Listed here are 10 crystals of four elements together with their volume per atom and maximum zone-centre phonon frequency without LO shift, each calculated with PET-MAD-S 1.6 in UPET. The calculations say nothing about whether all of these crystals can be made. Some of them have not been made and exist only as proposals.

| crystal | volume per atom (Å³) | max. phonon at Γ, no LO shift (cm⁻¹) |
|---|---|---|
| ZnSn3Te3Se (R3m) | 38.868 | 211.68 |
| KLiPdBr4 (Pmmm) | 29.673 | 255.25 |
| ZnAu2GeS4 (I-42m) | 20.973 | 333.93 |
| ZrHf2WSi4 (Pmm2) | 17.062 | 384.19 |
| Na2ScAuF6 (Fm-3m) | 17.036 | 567.66 |
| ScRh6Se2C2 (Pm) | 14.464 | 718.58 |
| RbKAs2F12 (P-1) | 14.370 | 730.02 |
| YAlInN3 (P3m1) | 11.755 | 664.44 |
| ZrVCN (P4/mmm) | 11.000 | 615.98 |
| Zr2Ti2NbN5 (C2/m) | 10.868 | 550.17 |

The volume per atom and the maximum zone-centre phonon frequency without LO shift tend to move in opposite directions: where the volume per atom is larger, the maximum zone-centre phonon frequency without LO shift is mostly lower. The tendency does not hold for ScRh6Se2C2 and Zr2Ti2NbN5. Although the volume per atom of ScRh6Se2C2 is larger (14.464 Å³, compared with 10.868 Å³), its maximum zone-centre phonon frequency without LO shift of 718.58 cm⁻¹ is higher than the 550.17 cm⁻¹ of Zr2Ti2NbN5. The maximum zone-centre phonon frequency without LO shift ranges from 211.68 cm⁻¹ for ZnSn3Te3Se to 730.02 cm⁻¹ for RbKAs2F12.